## Band gaps for crystals of space group I-42d

The table holds calculated band gaps. It covers 20 crystals of space group I-42d. The method is HSE06@PBE, and the program is GPAW. Geometries were taken from a PBEsol relaxation done beforehand. Unlike the other columns, the mean atomic mass needs no calculation. It is fixed by the formula.

```
crystal,mean atomic mass (u),band gap (eV)
BeSiN2,16,4.9
LiPN2,16,5.1
B2PN,17,3.3
CaCN2,20,4.8
NaPN2,20,6.2
ZnBeO2,27,4.6
Zn2GeO4,38,3.9
ZnSiP2,39,2.0
AgPN2,42,3.5
Zn2SnO4,45,2.6
TaNbGa2O8,45,4.1
ZnGeP2,50,1.9
ZnSnP2,62,1.7
Hf2SiN4,63,2.7
MgSnAs2,73,1.2
CsInS2,78,2.9
MgHfAs2,88,1.8
SnSe2,92,1.8
LiInTe2,94,2.2
AlAgTe2,98,2.0
```

The band gap ranges from 1.2 eV for MgSnAs2 to 6.2 eV for NaPN2. Crystals with a larger band gap mostly have a lower mean atomic mass. LiInTe2 and ZnSnP2 are one exception to this. The band gap of LiInTe2 is larger (2.2 eV against 1.7 eV). Its mean atomic mass is higher (94 u against 62 u). The 7 crystals that contain nitrogen have a mean band gap of 4.4 eV. The others have a mean of 2.5 eV. In ZnSiP2 2.0 eV, ZnGeP2 1.9 eV, ZnSnP2 1.7 eV, one element goes down its group of the periodic table. The band gap decreases steadily along the series.